We calculated the electron affinity, minimum direct gap and ionisation energy of 9 films with (110) faces with HSE06@PBE, using GPAW. The results are collected in the table. Before these calculations, all structures had already been relaxed with r2SCAN.

<table>
<tr><th>crystal</th><th>crystal structure</th><th>film</th><th>electron affinity (eV)</th><th>minimum direct gap (eV)</th><th>ionisation energy (eV)</th></tr>
<tr><td>SrF2(110)</td><td>fluorite</td><td>4.1 Å</td><td>1.0</td><td>7.766</td><td>8.8</td></tr>
<tr><td>Si2N2O(110)</td><td>Cmc2_1</td><td>14.2 Å</td><td>2.4</td><td>5.463</td><td>7.7</td></tr>
<tr><td>LiCl(110)</td><td>rock salt</td><td>8.9 Å</td><td>1.4</td><td>6.256</td><td>7.6</td></tr>
<tr><td>GaAgSe2(110)</td><td>I-42d</td><td>6.3 Å</td><td>3.9</td><td>2.449</td><td>6.4</td></tr>
<tr><td>Si3Ge(110)</td><td>Pmma</td><td>4.1 Å, H-capped</td><td>2.8</td><td>3.762</td><td>6.2</td></tr>
<tr><td>TlI(110)</td><td>CsCl type</td><td>14.9 Å</td><td>3.6</td><td>2.554</td><td>6.0</td></tr>
<tr><td>SiC(110)</td><td>zinc blende</td><td>9.2 Å, H-capped</td><td>2.7</td><td>2.991</td><td>5.7</td></tr>
<tr><td>ZnTe(110)</td><td>zinc blende</td><td>17.5 Å</td><td>3.3</td><td>2.348</td><td>5.6</td></tr>
<tr><td>C(110)</td><td>diamond</td><td>3.8 Å, H-capped</td><td>0.9</td><td>3.583</td><td>4.5</td></tr>
</table>

The largest electron affinity in the table was found for GaAgSe2(110), at 3.9 eV. The smallest electron affinity was that of C(110), at 0.9 eV. There was a general trend in the table for the electron affinity to be smaller when the minimum direct gap was larger. An exception to this was found in Si2N2O(110) compared with C(110): 5.463 eV against 3.583 eV for the minimum direct gap, which is larger for Si2N2O(110), but 2.4 eV against 0.9 eV for the electron affinity, which is larger for Si2N2O(110).